In this example, 13 iron-doped crystals that contain sulfur are compared. Their distance to the site's neighbours and change in volume per atom were calculated with r2SCAN+rVV10, using the unnamed plane-wave code.

```
crystal,crystal structure,defect,mean distance to neighbours (Å),change in volume (%)
Cu2SiS3,Cc,"Fe-doped, cell of 36 atoms",2.26,0.564
WMo3Te4S4,P3m1,"Fe-doped, cell of 36 atoms",2.56,0.207
SiS2,Ibam,"Fe-doped, cell of 48 atoms",2.20,-0.007
Cu2ZnSnS4,I-42m,"Fe-doped, cell of 32 atoms",2.30,-0.175
WS2,P6_3/mmc,"Fe-doped, cell of 24 atoms",2.37,-0.254
ZrPtTeS3,P3m1,"Fe-doped, cell of 24 atoms",2.56,-0.379
Mg2AlAgS4,I-42m,"Fe-doped, cell of 64 atoms",2.35,-0.447
MoS2,P6_3/mmc,"Fe-doped, +0.75% biaxial strain in the (0001) plane, cell of 24 atoms",2.34,-0.527
W2SeS3,P3m1,"Fe-doped, +1% biaxial strain in the (0001) plane, cell of 24 atoms",2.38,-0.635
VPt3S8,P-3m1,"Fe-doped, cell of 36 atoms",2.30,-1.724
CuInS2,I-42d,"Fe-doped, cell of 32 atoms",2.30,-1.840
HfS2,CdI2 type,"Fe-doped, cell of 27 atoms",2.44,-1.974
PtS2,CdI2 type,"Fe-doped, cell of 27 atoms",2.31,-3.693
```

In this table, distance to the site's neighbours and change in volume per atom are not related in any clear way. Fe-doped VPt3S8 and Fe-doped PtS2 have nearly the same distance to the site's neighbours, 2.30 Å and 2.31 Å, but clearly different values of change in volume per atom: −1.724 % for Fe-doped VPt3S8 and −3.693 % for Fe-doped PtS2.